The table below lists the volume per atom and density of 8 crystals of two elements, calculated with HSE12 in the unnamed plane-wave code. Unlike the other columns, the mean atomic mass is derived from the formula alone and not from the calculations.

```
crystal,structure,volume per atom (Å³),mean atomic mass (u),density (g/cm³)
Al8Co,I4/mmm,14.92,30.53,3.4
NbN,WC type,10.62,53.46,8.4
Ni4Mo,I4/m,11.16,66.14,9.8
Al2Os,Pnma,13.79,81.40,9.8
AuPd2,fluorite,19.36,136.60,11.7
In2Au,antifluorite,23.64,142.20,10.0
AuSn,NiAs type,22.88,157.84,11.5
Au5Sn,R32,18.37,183.93,16.6
```

In general, the mean atomic mass is higher where the density is higher. The trend does not hold for all pairs. The density of AuPd2 is higher than that of In2Au (11.7 g/cm³ against 10.0 g/cm³), but its mean atomic mass is lower (136.60 u against 142.20 u). In2Au has the heavier atoms, yet it is less dense than AuPd2. Its atoms take up more room (23.64 Å³ against 19.36 Å³ per atom), and that accounts for the difference in density.